Calculated values of ionisation energy, mean nearest-neighbour distance, electron affinity and minimum direct gap are given below for 16 films with (001) faces that contain oxygen. All calculations were performed with PBE in VASP.

| crystal | crystal structure | film | ionisation energy (eV) | mean nearest-neighbour distance (Å) | electron affinity (eV) | minimum direct gap (eV) |
|---|---|---|---|---|---|---|
| CaWO4(001) | I4_1/a | 8.6 Å | 7.63 | 1.906 | 3.670 | 3.96 |
| KClO4(001) | Pnma | 7.4 Å | 7.45 | 1.698 | 1.967 | 5.49 |
| HfO2(001) | Pbca | 10.2 Å | 7.25 | 2.035 | 3.595 | 3.68 |
| YNbO4(001) | P2/c | 10.6 Å | 7.19 | 1.952 | 3.677 | 3.59 |
| MgGeO3(001) | C2/m | 11.8 Å | 7.14 | 1.875 | 4.583 | 2.63 |
| NbAlO4(001) | C2/m | 12.4 Å | 6.83 | 1.874 | 3.574 | 3.33 |
| Al4GeO8(001) | C2/m | 7.6 Å | 6.59 | 1.797 | 4.901 | 1.69 |
| Si2SeO3(001) | – | 7 Å, Se at the surface | 6.44 | 1.701 | 4.035 | 2.44 |
| Li2CO3(001) | C2/c | 5.8 Å | 5.95 | 1.492 | 1.023 | 5.07 |
| ZrO2(001) | I4_1/amd | 5.4 Å | 5.89 | 2.084 | 2.359 | 3.68 |
| PbCO3(001) | Pnma | 17.1 Å | 5.88 | 1.553 | 2.641 | 3.24 |
| Hf3Se2O4(001) | – | 8 Å, Se at the surface | 5.73 | 2.155 | 4.718 | 1.23 |
| TiO2(001) | P4_2/mnm | 7.4 Å | 5.68 | 1.881 | 4.182 | 1.59 |
| MgZnO2(001) | I4_1/amd | 8.6 Å | 4.58 | 2.122 | 3.300 | 2.58 |
| NaBiO2(001) | C2/c | 9.6 Å | 4.54 | 2.186 | 2.621 | 1.95 |
| CaMg2ZnO4(001) | – | 9 Å, Ca at the surface | 2.59 | 2.103 | 1.371 | 1.96 |

Where the ionisation energy is higher, the minimum direct gap is usually larger too. An exception is seen for MgGeO3(001) and ZrO2(001): MgGeO3(001) has the higher ionisation energy of the two (7.14 eV against 5.89 eV), yet its minimum direct gap is smaller (2.63 eV against 3.68 eV). Values of minimum direct gap of 5.07 eV for Li2CO3(001) and 3.24 eV for PbCO3(001) are found, despite nearly equal values of ionisation energy of 5.95 eV and 5.88 eV.